Results for crystals that contain nitrogen: effective electron mass and effective hole mass

The table lists the effective electron mass and effective hole mass of 9 crystals that contain nitrogen, as calculated with LDA in CP2K 2026.2. Before these calculations, the structures were relaxed with PBEsol.

```
crystal           electron mass (mₑ)  hole mass (mₑ)
ScGaN2 (R-3m)                  0.499           0.652
Y4InN5 (Immm)                  0.252           0.487
AlB2N3 (Cmc2_1)                0.461           0.697
ScGa3In2N6 (Cm)                0.168           0.425
Al6GaInN8 (Pm)                 0.285           0.880
LaSc5GaN7 (Cm)                 0.281           0.779
Y6AlInN8 (P-42m)               0.278           1.532
ScGaInN3 (P3m1)                0.340           0.657
Al6GaN7 (R3m)                  0.375           0.762
```

Across the table, the effective hole mass shows no clear dependence on the effective electron mass.

Some of these crystals exist only on paper, and whether all of them can be made is not shown by calculations of this kind.